### Summary of ionisation energy, surface energy and band gap for films that contain potassium

For 14 films that contain potassium we calculated the ionisation energy, surface energy and band gap with PBEsol in GPAW 26.7.0. The values are set out in the following table.

```
crystal         crystal structure    film  ionisation energy (eV)  surface energy (J/m²)  band gap (eV)
K3Na2Cl5(100)                Immm   8.3 Å                    5.90                  0.288           4.31
K3SbS4(001)                 I-43m  15.3 Å                    5.81                  0.248           2.10
CsKSe(110)           half-Heusler   5.7 Å                    3.19                  0.160           1.80
K4ZnAs2(11-20)               R-3m   5.7 Å                    2.13                  0.253           0.57
KF(110)                 rock salt   5.6 Å                    5.48                  0.446           4.49
KBrF6(11-20)                  R-3   3.8 Å                    8.40                  0.064           3.84
KTiPBr(11-20)                 R3m   3.8 Å                    3.10                  0.346           0.26
KAg2SbTe4(100)              I-42m   7.3 Å                    4.18                  0.161           0.36
KAgBr2(10-10)               P-3m1   7.3 Å                    5.33                  0.128           2.23
KTlBr2(11-20)               P-3m1   9.0 Å                    5.55                  0.177           3.15
KZnP(11-20)              P6_3/mmc   6.1 Å                    4.01                  0.634           1.10
Rb2K3Cl5(010)                C2/m   8.0 Å                    5.48                  0.201           4.23
KCuS2(100)                   Cmcm   5.4 Å                    4.50                  0.189           0.85
KI(001)                 rock salt  17.5 Å                    5.72                  0.096           3.97
```

A higher ionisation energy tends to go with a larger band gap, although not in every case. Compare KBrF6(11-20) with KF(110): ionisation energy 8.40 eV against 5.48 eV, band gap 3.84 eV against 4.49 eV. Here the higher ionisation energy comes with a smaller band gap, contrary to the tendency. The comparison of K3SbS4(001) with Rb2K3Cl5(010) also runs counter to the pattern. The ionisation energy is higher for K3SbS4(001) (5.81 eV against 5.48 eV), whereas the band gap of K3SbS4(001) is smaller (2.10 eV against 4.23 eV).